Each of the 12 crystals that contain lithium in the table was calculated with r2SCAN in GPAW, and the columns give the minimum direct gap and mean nearest-neighbour distance that came out.

```
crystal,minimum direct gap (eV),mean nearest-neighbour distance (Å)
LiNbO3 (R-3),4.54,1.92
LiCoO2 (R-3m),1.91,1.97
LiBS2 (R3m),1.50,1.97
Li7Au2N3 (R-3m),0.99,2.05
Na2LiInF6 (Fm-3m),5.94,2.15
Li2S (Pn-3m),3.59,2.27
LiPSe2 (Cm),0.37,2.36
LiCl (wurtzite),6.64,2.37
Li2CdSnS4 (I-42m),2.38,2.43
LiInSe2 (I-42d),2.11,2.57
BaLiCl3 (cubic perovskite),4.86,2.64
LiCdCl3 (cubic perovskite),3.49,2.79
```

In this table the minimum direct gap and the mean nearest-neighbour distance show no clear relation to each other. The mean minimum direct gap is 5.00 eV among the 3 crystals that contain chlorine and 2.59 eV among the rest.